For 8 crystals of space group I4/mmm, the volume per atom and density were calculated with PBE using VASP 6.6.1 and are given below. Unlike the other columns, the mean atomic mass is derived directly from the formula rather than calculated.

```
crystal  mean atomic mass (u)  volume per atom (Å³)  density (g/cm³)
MgSi2C2                 20.90                  15.6              2.2
YSc2Pt2                113.80                  23.5              8.0
TaC5                    40.17                   9.2              7.3
MgTl2O2                 93.01                  29.9              5.2
CoBr4                   75.71                  27.1              4.6
Co2Si                   48.65                  10.7              7.5
GaW2                   145.80                  15.8             15.3
Nb                      92.91                  18.4              8.4
```

As a rule, crystals whose mean atomic mass is higher also have a higher density. One departure is seen for MgTl2O2, whose mean atomic mass of 93.01 u is higher than the 48.65 u of Co2Si, while its density of 5.2 g/cm³ is lower than the 7.5 g/cm³ of Co2Si. MgTl2O2 has the heavier atoms, yet it is less dense than Co2Si. The reason is the volume per atom, which is 29.9 Å³ for MgTl2O2 and 10.7 Å³ for Co2Si.